Crystals of space group C222: shear modulus and longitudinal speed of sound

For 7 crystals of space group C222, the table gives the shear modulus and longitudinal speed of sound that UPET yields at the PET-OMat-S level.

| crystal | shear modulus (GPa) | longitudinal speed of sound (km/s) |
|---|---|---|
| ZrTi2TaSi8 | 102 | 7.11 |
| Zr3TaSi8 | 97 | 6.68 |
| Zr3TiSi4Ge4 | 81 | 6.17 |
| Co2NiCu2Ru3 | 89 | 5.50 |
| V2Zn5In | 15 | 3.62 |
| Hg5TeSe2S2 | 15 | 2.88 |
| CuAuSn8 | 11 | 2.79 |

- Crystals with a higher longitudinal speed of sound mostly have a higher shear modulus as well.
- An exception is Zr3TiSi4Ge4, whose longitudinal speed of sound of 6.17 km/s is higher than that of Co2NiCu2Ru3 (5.50 km/s), while its shear modulus, 81 GPa, is lower than that of Co2NiCu2Ru3, 89 GPa.
- Averaged over the 3 crystals that contain zirconium, the longitudinal speed of sound comes to 6.65 km/s, against 3.70 km/s for the rest.